Calculated density and minimum direct gap of 17 crystals of space group P2_1/c. Method rev-vdW-DF2, program VASP 6.6.1. The mean atomic mass is not calculated but taken from the formula.

```
crystal   density (g/cm³)  mean atomic mass (u)  minimum direct gap (eV)
LiH2NO3               1.7                  10.1                    2.777
TeH3CCl3              2.8                  31.1                    2.933
MoO3                  4.6                  36.0                    1.573
Ge5O6                 4.9                  41.7                    2.226
As2S3                 3.6                  49.2                    1.786
AsS                   3.6                  53.5                    1.562
InCl3                 3.2                  55.3                    2.822
SiSn2S4               3.9                  56.2                    1.897
Sn5O6                 5.8                  62.7                    1.841
PdPtS4                6.1                  71.6                    0.948
AuCl3                 4.9                  75.8                    1.119
Hg2MoO4               7.3                  80.2                    1.816
SnBr4                 4.1                  87.7                    2.183
PdPtSe4               7.7                 102.9                    0.419
AuBr3                 6.0                 109.2                    0.717
InI3                  4.8                 123.9                    1.843
PtI2                  7.8                 149.6                    0.925
```

Minimum direct gap tends to fall as density rises in this table. Ge5O6 and As2S3 go against this. Ge5O6 has the higher density (4.9 g/cm³ against 3.6 g/cm³) but a larger minimum direct gap (2.226 eV against 1.786 eV). The largest minimum direct gap belongs to TeH3CCl3 at 2.933 eV, the smallest minimum direct gap to PdPtSe4 at 0.419 eV. Averaged over the 3 crystals that contain platinum, minimum direct gap is 0.764 eV. The remaining crystals average 1.935 eV.